For 13 crystals of space group Amm2 that contain arsenic, the density, maximum zone-centre phonon frequency without LO shift and minimum optical phonon frequency were obtained from PET-OMAD-S calculations in UPET and are collected in the following table. No calculation is involved in the mean atomic mass, which is fixed by the formula of each compound.

\begin{tabular}{lrrrr}
\hline
crystal & mean atomic mass (u) & density (g/cm³) & max. phonon at Γ, no LO shift (cm⁻¹) & min. optical phonon at Γ (cm⁻¹) \\
\hline
Al3B3AsN5 & 22 & 3.1 & 1345.10 & -259.6 \\
Al2In2BiAs3 & 90 & 5.4 & 330.74 & 26.7 \\
GaIn3Sb3As & 107 & 5.6 & 197.86 & 27.8 \\
In4Sb3As & 112 & 5.7 & 194.68 & 35.0 \\
Al2In2SbAs3 & 79 & 4.9 & 331.97 & 35.9 \\
Ga4Sb3As & 90 & 5.5 & 229.26 & 39.8 \\
Cu8SbAs3 & 71 & 8.3 & 235.54 & 42.2 \\
Y2GaSn2As & 93 & 6.7 & 189.34 & 44.8 \\
Al4Sb3As & 69 & 4.1 & 348.65 & 50.6 \\
GaIn3AsN3 & 66 & 6.4 & 525.05 & 62.8 \\
Al4As3P & 45 & 3.4 & 395.93 & 66.7 \\
Al4AsP3 & 34 & 2.7 & 422.55 & 76.4 \\
B4Sb3As & 60 & 6.0 & 659.49 & 87.8 \\
\hline
\end{tabular}

Of all entries, Al3B3AsN5 shows the highest maximum zone-centre phonon frequency without LO shift (1345.10 cm⁻¹) and Y2GaSn2As the lowest (189.34 cm⁻¹). On the whole, crystals with a higher mean atomic mass are found to have a lower maximum zone-centre phonon frequency without LO shift. Contrary to this tendency, GaIn3AsN3 has a higher mean atomic mass than Al4As3P (66 u against 45 u), while its maximum zone-centre phonon frequency without LO shift is higher (525.05 cm⁻¹ against 395.93 cm⁻¹). Down the group, the maximum zone-centre phonon frequency without LO shift decreases monotonically: B4Sb3As 659.49 cm⁻¹, Al4Sb3As 348.65 cm⁻¹, Ga4Sb3As 229.26 cm⁻¹, In4Sb3As 194.68 cm⁻¹. Imaginary phonon frequencies are listed in the table as negative values. Their presence indicates that the structure is not stable in this form.